# Band gaps of crystals that contain scandium

For 14 crystals that contain scandium, the band gaps were calculated with PBE. The calculations were run in CP2K 2026.2, and the results are collected in the table below. Unlike the other columns, the mean atomic mass comes from the formula alone. Calculations of this kind do not show whether all of these crystals can be made. Some of them exist only on paper.

```
crystal,structure,band gap (eV),mean atomic mass (u)
Sc5InN6,C2/m,0.441,35.3
ScGaN2,P-4m2,1.805,35.7
ScIn3C3,P6_3/mmc,0.378,60.8
ScGa2InN4,R3m,1.018,44.4
LaSc2BiO6,I-42m,2.044,53.4
Li2ScTaRh4,R-3m,0.000,81.4
Sc3AlN4,R-3m,0.251,27.2
Sc2O3,Ia-3,3.838,27.6
YScAlInN4,Cm,1.689,41.5
ScCu2PS2,I4/mmm,0.000,44.5
LuScBiP,P2/m,0.000,115.0
Sc2Ru2SiGe,Pmn2_1,0.000,65.5
ScCu,CsCl type,0.000,54.3
ScAlBi2,R-3m,0.000,122.5
```

Where the mean atomic mass is higher, the band gap is mostly smaller. The tendency does not hold for LaSc2BiO6 and Sc3AlN4. Of the two, LaSc2BiO6 has the higher mean atomic mass, at 53.4 u compared with 27.2 u. Its band gap, however, is larger: 2.044 eV compared with 0.251 eV. ScIn3C3 and ScCu2PS2 likewise do not follow the tendency. With 60.8 u, ScIn3C3 has a higher mean atomic mass than ScCu2PS2, which reaches 44.5 u. The band gap of ScIn3C3 is nonetheless larger, at 0.378 eV against 0.000 eV. Sc3AlN4 and Sc2O3 have nearly the same mean atomic mass, at 27.2 u and 27.6 u. Their band gaps, however, differ clearly: 0.251 eV and 3.838 eV.